The data cover 13 crystals of space group R3m that contain carbon. For each one the table gives the Drude plasma energy and density of states near the Fermi level. We calculated them with PBEsol, using the unnamed plane-wave code.

| crystal | Drude plasma energy (eV) | DOS within 0.2 eV of the Fermi level (states/eV per atom) |
|---|---|---|
| Ti3CN | 2.97 | 0.71 |
| MoGeC2 | 3.15 | 0.37 |
| TiWC | 3.23 | 0.69 |
| TiMoC | 3.44 | 0.72 |
| Ti2AlC | 3.54 | 0.35 |
| Hf2PC | 3.65 | 0.48 |
| NbSiC2 | 3.82 | 0.46 |
| TiWMoC2 | 3.92 | 0.68 |
| Zr2CN | 3.95 | 0.39 |
| Ti2CN | 4.23 | 0.41 |
| Ta2AlC | 5.03 | 0.34 |
| ZrTiCN | 6.08 | 0.30 |
| TiNbCN | 6.53 | 0.33 |

Among these crystals, the Drude plasma energy of TiNbCN is highest, at 6.53 eV. The Drude plasma energy of Ti3CN is lowest, at 2.97 eV. In most cases, the density of states near the Fermi level is lower where the Drude plasma energy is higher. This is a tendency, not a rule.

The trend does not hold for TiWMoC2 and MoGeC2. Drude plasma energy: 3.92 eV for TiWMoC2, 3.15 eV for MoGeC2. Density of states near the Fermi level: 0.68 states/eV per atom for TiWMoC2, 0.37 states/eV per atom for MoGeC2. So TiWMoC2 has the higher Drude plasma energy, but its density of states near the Fermi level is higher. A similar Drude plasma energy does not mean a similar density of states near the Fermi level. TiWMoC2 and Zr2CN have 3.92 eV and 3.95 eV, but 0.68 states/eV per atom and 0.39 states/eV per atom.